## Maximum zone-centre phonon frequency without LO shift, density and minimum optical phonon frequency in crystals that contain tin

None of the numbers in this table were measured. They are the maximum zone-centre phonon frequency without LO shift, density and minimum optical phonon frequency of 8 crystals that contain tin, computed with PET-OMAD-S in UPET 0.3.1. One column is different in kind: the mean atomic mass is simply worked out from the formula of each crystal.

```
crystal,"max. phonon at Γ, no LO shift (cm⁻¹)",density (g/cm³),mean atomic mass (u),min. optical phonon at Γ (cm⁻¹)
Si6Ge5Sn (Cm),480.52,4.1,54,48
TiSnAs2Te2 (Imm2),241.57,6.9,95,58
CdSnSbCl (Pmmn),144.88,6.2,97,-41
In2Ag2Sn (Cm),140.35,8.7,113,47
Y3Mg2Sn (P-3m1),226.86,4.7,72,77
SiGe3Sn2 (Imm2),343.09,5.1,81,52
Si4Sn5C7 (P3m1),1515.02,5.6,49,-39
ZnSnP2 (I-42d),346.12,4.6,62,79
```

The maximum zone-centre phonon frequency without LO shift ranges from 140.35 cm⁻¹ for In2Ag2Sn up to 1515.02 cm⁻¹ for Si4Sn5C7. There is a general tendency in the table for a higher maximum zone-centre phonon frequency without LO shift to go along with a lower mean atomic mass.

One exception is TiSnAs2Te2. Its maximum zone-centre phonon frequency without LO shift of 241.57 cm⁻¹ is higher than the 226.86 cm⁻¹ of Y3Mg2Sn, but its mean atomic mass, at 95 u, is higher than that of Y3Mg2Sn, at 72 u. If we separate the 3 crystals that contain silicon from the rest, the mean maximum zone-centre phonon frequency without LO shift comes to 779.54 cm⁻¹ for that group and 219.96 cm⁻¹ for the others. In the table of phonon frequencies, a negative number marks an imaginary frequency. Such a value means that the structure is not stable in the form shown.